Here are mean nearest-neighbour distance, density of states near the Fermi level and lattice parameter c for 12 crystals of the NiAs type. All values come from PBE+D3(BJ) calculations run in VASP.

| crystal | mean nearest-neighbour distance (Å) | DOS within 0.2 eV of the Fermi level (states/eV per atom) | c (Å) |
|---|---|---|---|
| SiC | 2.020 | 0.110 | 4.713 |
| AlAs | 2.614 | 0.197 | 5.938 |
| HgS | 2.775 | 0.221 | 6.647 |
| HgSe | 2.881 | 0.321 | 6.926 |
| InSe | 2.934 | 0.323 | 7.257 |
| InS | 2.819 | 0.338 | 7.029 |
| InAs | 2.851 | 0.403 | 6.840 |
| GaAs | 2.669 | 0.418 | 6.358 |
| MoN | 2.164 | 0.471 | 5.664 |
| PtTe | 2.798 | 0.562 | 5.578 |
| LuS | 2.692 | 0.579 | 6.757 |
| LuTe | 3.002 | 0.789 | 7.673 |

In most cases the crystal with the larger lattice parameter c also has the larger mean nearest-neighbour distance. Compare GaAs with PtTe: lattice parameter c is 6.358 Å and 5.578 Å, mean nearest-neighbour distance is 2.669 Å and 2.798 Å. So GaAs has the larger lattice parameter c but the smaller mean nearest-neighbour distance. Among the crystals, 3 contain indium. Their mean lattice parameter c is 7.042 Å, against 6.250 Å for the remaining ones. Of all crystals in the table, LuTe has the largest lattice parameter c (7.673 Å) and SiC the smallest lattice parameter c (4.713 Å).